## Films that contain arsenic: calculated electron affinity, ionisation energy and band gap

The following table gives calculated values of electron affinity, ionisation energy and band gap for 14 films that contain arsenic. The calculations were carried out in VASP at the revTPSS level. The geometries entering the calculations had been obtained earlier by relaxation with r2SCAN.

| crystal | crystal structure | film | electron affinity (eV) | ionisation energy (eV) | band gap (eV) |
|---|---|---|---|---|---|
| In3Sb2As(010) | Imm2 | 6.8 Å | 4.4 | 4.8 | 0.340 |
| Al7Sb2As5(110) | – | 14 Å, Sb at the surface | 4.5 | 4.8 | 0.351 |
| PtSbAs(001) | P2_13 | 6.2 Å | 4.5 | 4.9 | 0.337 |
| GaIn2SbAs2(100) | Imm2 | 8.6 Å | 3.8 | 4.9 | 1.070 |
| AlGa4Sb2As3(11-20) | R3m | 8.3 Å | 4.0 | 4.9 | 0.876 |
| InAs(110) | zinc blende | 8.6 Å | 4.0 | 4.9 | 0.975 |
| Al2InSb2As(010) | Cm | 8.7 Å | 4.0 | 4.9 | 0.945 |
| CdGeAs2(110) | I-42d | 8.4 Å | 4.3 | 5.0 | 0.683 |
| B3SbAs2(11-20) | P3m1 | 7.0 Å | 4.7 | 5.0 | 0.354 |
| Al4SbAsP2(11-20) | R3m | 6.1 Å | 5.0 | 5.2 | 0.156 |
| Al5SbAs3P(11-20) | R3m | 6.1 Å | 5.0 | 5.2 | 0.186 |
| Si3As3N(0001) | P6_3/m | 9.6 Å | 4.0 | 5.3 | 1.228 |
| AlAs(110) | – | 14 Å, As at the surface | 4.5 | 5.4 | 0.902 |
| Al7As5P2(110) | – | 14 Å, P at the surface | 4.5 | 5.4 | 0.872 |

- The electron affinity and the band gap broadly move in opposite directions, so that crystals whose electron affinity is larger usually have a smaller band gap.
- Not all crystals follow the trend, as AlAs(110) and CdGeAs2(110) show. The electron affinity is larger for AlAs(110) (4.5 eV versus 4.3 eV), but the band gap of AlAs(110), 0.902 eV, is larger than that of CdGeAs2(110), 0.683 eV.
- For the 9 crystals that contain antimony, the mean band gap is 0.513 eV, and for all other crystals in the table it is 0.932 eV.